**Results for crystals of space group C2: density, mean nearest-neighbour distance and formation energy**

Below are density, mean nearest-neighbour distance and formation energy for 13 crystals of space group C2, as obtained from calculations with r2SCAN in the unnamed plane-wave code. The mean atomic mass follows directly from the composition and is not a calculation result.

```
crystal,mean atomic mass (u),density (g/cm³),mean nearest-neighbour distance (Å),formation energy (eV/atom)
Si3SnO8,28,3.023,1.643,-2.612
SiGe3O8,31,3.562,1.691,-2.057
HfTiSi3Ge,64,6.862,2.606,-0.442
Sn2Se3S,84,4.425,2.483,-0.398
Mg4CdHg5Te10,124,5.944,2.815,-0.570
TiMoN,53,7.284,2.063,-0.920
Nb6Si2CO3,56,7.163,2.282,-0.951
Ni5PdC2,53,8.605,1.888,0.096
Al2GaAg3Se6,77,5.168,2.474,-0.638
Nb2Ag2N3F3,50,6.395,2.050,-1.424
Au9HgSn2,184,16.261,2.886,0.009
Mg6TeS5,36,2.474,2.478,-1.539
AlGaCu2Se2S2,56,4.622,2.316,-0.754
```

Where the mean atomic mass is higher, the formation energy is usually higher too. Compared with Ni5PdC2, Al2GaAg3Se6 has a higher mean atomic mass (77 u against 53 u) but a lower formation energy (-0.638 eV/atom against 0.096 eV/atom), contrary to the tendency. The highest formation energy in the table belongs to Ni5PdC2 (0.096 eV/atom), the lowest to Si3SnO8 (-2.612 eV/atom).